Below are 6 crystals of space group P-6m2. For each, the minimum direct gap, effective electron mass and mean nearest-neighbour distance were calculated. The calculations used LDA in the unnamed plane-wave code.

```
crystal,minimum direct gap (eV),electron mass (mₑ),mean nearest-neighbour distance (Å)
AlGaIn2O6,2.4,0.25,1.9436
AlB3P4,0.5,0.30,1.9697
AlB3As4,0.5,0.31,2.0541
SnSiO4,2.9,0.57,1.6741
SiCO4,5.4,0.70,1.4134
AlB3N4,3.0,0.79,1.5501
```

In mean nearest-neighbour distance, AlB3As4 leads the table with 2.0541 Å. SiCO4 comes last with 1.4134 Å. The mean nearest-neighbour distance tends to fall as the minimum direct gap rises. It is mostly smaller where the minimum direct gap is larger.